A table of band gap on the k-point mesh, volume per atom and formation energy for crystals of space group C2/c

Calculations with PBE+U in VASP supply the band gap on the k-point mesh, volume per atom and formation energy of 15 crystals of space group C2/c, which the following table sets side by side. Gaps under 0.1 eV are given as zero. Unlike the other columns, the mean atomic mass needs no calculation beyond the formula itself.

| crystal | gap on the k-point mesh (eV) | volume per atom (Å³) | formation energy (eV/atom) | mean atomic mass (u) |
|---|---|---|---|---|
| Eu2InPd2 | 0.0 | 25.6 | -0.679 | 126.32 |
| Eu3Ga2As4 | 0.3 | 27.0 | -0.867 | 99.45 |
| GdPd4As6 | 0.0 | 20.0 | -0.478 | 93.86 |
| Sr2EuAl2As4 | 1.0 | 27.3 | -0.969 | 75.65 |
| RbGdW2O8 | 3.3 | 14.3 | -2.672 | 61.53 |
| Ta2MnZn2O8 | 3.0 | 12.0 | -2.683 | 51.97 |
| Rb3Cr2O2F7 | 1.1 | 17.3 | -2.713 | 37.53 |
| Rb3FeSi2O7 | 2.9 | 18.2 | -2.584 | 36.95 |
| SrCo4O7 | 1.2 | 14.5 | -1.622 | 36.28 |
| K2Fe3O4 | 1.3 | 15.4 | -1.496 | 34.41 |
| K5VO5 | 2.6 | 18.4 | -1.922 | 29.68 |
| CaV4O7 | 1.4 | 15.2 | -2.575 | 29.65 |
| Na2CoO2 | 1.1 | 13.1 | -1.447 | 27.38 |
| CaV2Al2O7 | 2.5 | 14.0 | -3.038 | 25.66 |
| KNiSi2O6 | 0.0 | 12.0 | -2.463 | 25.00 |

Where the volume per atom is larger, the mean atomic mass tends to be higher too. The trend does not hold for K5VO5 and RbGdW2O8. The volume per atom of K5VO5 (18.4 Å³) exceeds that of RbGdW2O8 (14.3 Å³), while the mean atomic mass of K5VO5 (29.68 u) is lower than the 61.53 u of RbGdW2O8. A further counterexample comes from CaV4O7 and Ta2MnZn2O8. CaV4O7 carries the larger volume per atom (15.2 Å³ against 12.0 Å³), and still its mean atomic mass comes out lower, at 29.65 u compared with 51.97 u for Ta2MnZn2O8. Among the crystals, 3 contain europium. Their mean volume per atom is 26.6 Å³, against 15.4 Å³ for all the others.

These calculations do not show whether all of these crystals can actually be made, and some of them exist only on paper.